Below are the band gaps of 11 crystals that contain aluminium. They were calculated, not measured. The method was r2SCAN+D4, and the program was VASP 6.6.1. Each crystal structure was first relaxed with PBE. The present values were calculated afterwards. Unlike the other columns, the mean atomic mass is fixed by the formula.

```
crystal       structure  band gap (eV)  mean atomic mass (u)
AlIn             P4/mmm            0.0                 70.90
Al3GaO6             R-3            5.4                 24.67
LuAl3O6             R-3            5.4                 35.19
Al2AsP              R3m            1.7                 39.96
AlGaF6              R-3            6.7                 26.34
Al2S3              R-3c            2.9                 30.03
AlGaIn2O6         P-6m2            2.2                 42.23
InAlSb2             R3m            0.6                 96.33
Mg2AlGaIn2O8         Pm            2.7                 35.92
LiMgAlF6          P-31c            8.5                 19.14
AlIn          rock salt            0.0                 70.90
```

The mean atomic mass and the band gap tend to move in opposite directions. This holds for most entries. InAlSb2 does not fit this pattern when set beside AlIn (P4/mmm). Its mean atomic mass is higher, 96.33 u against 70.90 u. Its band gap is larger, 0.6 eV against 0.0 eV. Taken together, the 5 crystals that contain indium average 1.1 eV in band gap. The remaining crystals average 5.1 eV.